**Data on films with (100) faces: band gap, electron affinity and ionisation energy**

Listed here are 9 films with (100) faces with their band gap, electron affinity and ionisation energy, all calculated with TPSS using VASP. All crystal structures were relaxed beforehand with r2SCAN.

```
crystal         crystal structure    film  band gap (eV)  electron affinity (eV)  ionisation energy (eV)
SrCaTi2O6(100)              I-42m  10.8 Å          2.664                     3.6                    6.23
GaAlN2(100)                Pca2_1  13.6 Å          2.274                     3.3                    5.58
Mg2SeS(100)                  Pmmn   5.6 Å          0.714                     3.9                    4.65
CdPb2S3(100)                 Immm   4.0 Å          2.042                     2.8                    4.85
Al4GaSb5(100)                Imm2   8.7 Å          0.807                     4.0                    4.84
Cd2TeSe(100)               Pmn2_1   8.9 Å          1.569                     4.0                    5.53
AlGa2Sb3(100)                Imm2   8.7 Å          0.737                     3.9                    4.66
CsRbO2(100)                  Imm2  10.5 Å          1.039                     0.9                    1.93
HfO2(100)                  rutile  12.0 Å          4.233                     3.4                    7.67
```

At 4.233 eV, the band gap of HfO2(100) is the largest in the table. The band gap of Mg2SeS(100), at 0.714 eV, is the smallest. On the whole, a larger band gap goes with a higher ionisation energy. One departure from the tendency involves CsRbO2(100) and AlGa2Sb3(100). Although CsRbO2(100) has the larger band gap of the two, at 1.039 eV against 0.737 eV, its ionisation energy of 1.93 eV is lower than the 4.66 eV of AlGa2Sb3(100). Averaged over the 3 crystals that contain oxygen, the band gap is 2.645 eV. For the others the mean is 1.357 eV.